**Calculated defect formation energy and maximum gap near the Fermi level of oxygen interstitials in crystals that contain oxygen**

This table holds 9 oxygen interstitials in crystals that contain oxygen. Its columns give the defect formation energy and maximum gap near the Fermi level. All values came from PBEsol calculations in SIESTA.

| crystal | crystal structure | defect | defect formation energy (eV) | max. gap near the Fermi level (eV) |
|---|---|---|---|---|
| NbPO5 | P4/nmm | O interstitial, cell of 29 atoms | 1.267 | 1.86 |
| CaSeO4 | P6_222 | O interstitial, cell of 37 atoms | 1.648 | 2.18 |
| SiGeSn2O8 | Cmm2 | O interstitial, cell of 49 atoms | 2.504 | 1.35 |
| BeO | wurtzite | O interstitial, cell of 37 atoms | 9.431 | 5.79 |
| Ca6HfO8 | Fm-3m | O interstitial, cell of 31 atoms | 0.608 | 3.48 |
| MgGaInO4 | R3m | O interstitial, cell of 29 atoms | 1.536 | 1.46 |
| Li2TaNbO6 | R3 | O interstitial, cell of 41 atoms | 1.446 | 2.75 |
| ZrHfSi2O8 | I-4m2 | O interstitial, cell of 37 atoms | 2.041 | 3.61 |
| Ge2N2O | Cmc2_1 | O interstitial, cell of 31 atoms | 0.678 | 2.21 |

The maximum gap near the Fermi level was largest for the O interstitial in BeO (5.79 eV) and smallest for the O interstitial in SiGeSn2O8 (1.35 eV). In these crystals, the defect formation energy did not follow the maximum gap near the Fermi level in any clear way.

The defects carried no charge. Their energies assumed atoms were exchanged with the pure elements.